# Calculated values of defect formation energy, maximum shift of a host atom and outward shift of the neighbours, gallium vacancies

The following 16 gallium vacancies were calculated with SevenNet-0 in SevenNet. The table gives their defect formation energy, maximum shift of a host atom and outward shift of the neighbours.

| crystal | crystal structure | defect | defect formation energy (eV) | max. shift of a host atom (Å) | mean outward shift of neighbours (Å) |
|---|---|---|---|---|---|
| Lu3GaO6 | R-3 | Ga vacancy (site 2 of 2), cell of 39 atoms | 8.879 | 0.16 | 0.16 |
| AlGa3O6 | R3 | Ga vacancy (site 3 of 3), cell of 39 atoms | 8.490 | 0.21 | 0.16 |
| Al3GaO6 | R3 | Ga vacancy, cell of 39 atoms | 8.115 | 0.19 | 0.14 |
| AlGaIn2O6 | R3 | Ga vacancy, cell of 39 atoms | 8.012 | 0.27 | 0.23 |
| AlGa4InN6 | P3m1 | Ga vacancy (site 2 of 4), cell of 35 atoms | 7.083 | 0.34 | 0.30 |
| ScGa2N3 | P6_3mc | Ga vacancy (site 1 of 2), cell of 47 atoms | 6.218 | 0.29 | 0.29 |
| ScGaCu2O4 | P-3m1 | Ga vacancy, cell of 31 atoms | 5.967 | 0.24 | 0.19 |
| Ga3AlAs4 | Amm2 | Ga vacancy (site 1 of 2), cell of 31 atoms | 2.085 | 0.29 | −0.27 |
| GaSe | – | Ga vacancy, sheet, cell of 63 atoms | 1.991 | 1.25 | −0.35 |
| Ti2GaC | P6_3/mmc | Ga vacancy, cell of 31 atoms | 1.936 | 0.03 | 0.00 |
| Ga2SbAs | R3m | Ga vacancy (next to 3 As and 1 Sb), cell of 27 atoms | 1.673 | 0.33 | −0.18 |
| Ga4InSb5 | R3m | Ga vacancy (site 3 of 4), cell of 29 atoms | 1.343 | 0.38 | −0.25 |
| AlGa5Sb6 | C222 | Ga vacancy (site 3 of 3), cell of 23 atoms | 1.193 | 0.25 | −0.24 |
| Ga5Sb4As | R3m | Ga vacancy (site 1 of 5), cell of 29 atoms | 1.129 | 0.29 | −0.29 |
| GaB3P4 | P-43m | Ga vacancy, cell of 31 atoms | 0.746 | 0.30 | −0.30 |
| YGa5Co | P4/mmm | Ga vacancy (12-fold site), cell of 27 atoms | 0.690 | 0.09 | −0.05 |

As a rule, the defect formation energy rises as the outward shift of the neighbours rises, although individual crystals deviate. Compare the Ga vacancy in YGa5Co and the Ga vacancy in GaSe: the outward shift of the neighbours is −0.05 Å for the Ga vacancy in YGa5Co and −0.35 Å for the Ga vacancy in GaSe, so the Ga vacancy in YGa5Co has the larger outward shift of the neighbours. Its defect formation energy is nevertheless lower, at 0.690 eV against 1.991 eV. Splitting the table, the 5 crystals that contain oxygen give a mean defect formation energy of 7.893 eV and the others a mean of 2.372 eV.